# Data brief: density of states near the Fermi level, change in volume per atom and distance to the site's neighbours of point defects in crystals that contain arsenic

The table lists the density of states near the Fermi level, change in volume per atom and distance to the site's neighbours of 8 point defects in crystals that contain arsenic, calculated with PBEsol in VASP 6.6.1.

```
crystal    crystal structure                      defect  DOS within 0.4 eV of the Fermi level (states/eV per atom)  change in volume (%)  mean distance to neighbours (Å)
V2Al3As3                 R32                    16.7% Mg                                                        0.6                  1.65                             2.93
AlInSbAs                 R3m                      25% Si                                                        0.4                 -1.10                             2.76
Ga5Sb3As2                R3m                    6.67% Ge                                                        0.2                  0.97                             2.61
Al2GaAs3                Immm                      25% Si                                                        0.4                 -0.76                             2.57
Ga2SbAs                  R3m  Al-doped, cell of 28 atoms                                                        0.0                  0.05                             2.56
AlGaAsN                 P3m1   P-doped, cell of 36 atoms                                                        0.1                 -0.74                             2.30
BeGeAsP                  R3m                     14.3% S                                                        0.1                 -0.58                             2.20
B4AsN3                  P3m1                     8.33% C                                                        0.1                  1.99                             1.62
```

Where the density of states near the Fermi level was higher, the distance to the site's neighbours was usually larger too. BeGeAsP with 14.3% S and Al-doped Ga2SbAs went against this tendency. BeGeAsP with 14.3% S had the higher density of states near the Fermi level (0.1 states/eV per atom against 0.0 states/eV per atom), yet its distance to the site's neighbours (2.20 Å) was smaller than that of Al-doped Ga2SbAs (2.56 Å). The distance to the site's neighbours was largest for V2Al3As3 with 16.7% Mg, with 2.93 Å, and smallest for B4AsN3 with 8.33% C, with 1.62 Å. The 4 crystals that contain aluminium had a mean distance to the site's neighbours of 2.64 Å. The others had a mean of 2.25 Å.